The table below lists the net spin moment per atom and surface energy of 8 films that contain nickel, as calculated with PBE in VASP 6.6.1.

| crystal | crystal structure | film | net moment per atom (μB) | surface energy (J/m²) |
|---|---|---|---|---|
| InNi3(111) | Cu3Au type | 8.6 Å | 0.2 | 1.25 |
| MnFe2CoNi2(001) | P2/m | 6.1 Å | 2.0 | 1.86 |
| MnFeNi2(100) | I-4m2 | 3.6 Å | 2.1 | 1.94 |
| FeNi(100) | C2/m | 12.4 Å | 1.7 | 1.93 |
| AlCoNi(110) | half-Heusler | 3.9 Å | 0.6 | 1.40 |
| Co4NiRh2(100) | Imm2 | 6.5 Å | 1.3 | 2.19 |
| Fe5Ni(11-20) | R-3m | 3.9 Å | 2.5 | 1.24 |
| CoNiB(110) | Fmmm | 7.2 Å | 0.3 | 2.46 |

In these data the net spin moment per atom shows no consistent dependence on the surface energy. At the upper end of the range of surface energies stands CoNiB(110) with 2.46 J/m², and at the lower end Fe5Ni(11-20) with 1.24 J/m². A mean surface energy of 1.98 J/m² is found for the 4 entries that contain cobalt, against 1.59 J/m² for the rest of the table. A similar surface energy does not imply a similar net spin moment per atom: InNi3(111) and Fe5Ni(11-20) have surface energies of 1.25 J/m² and 1.24 J/m² but net spin moments per atom of 0.2 μB and 2.5 μB.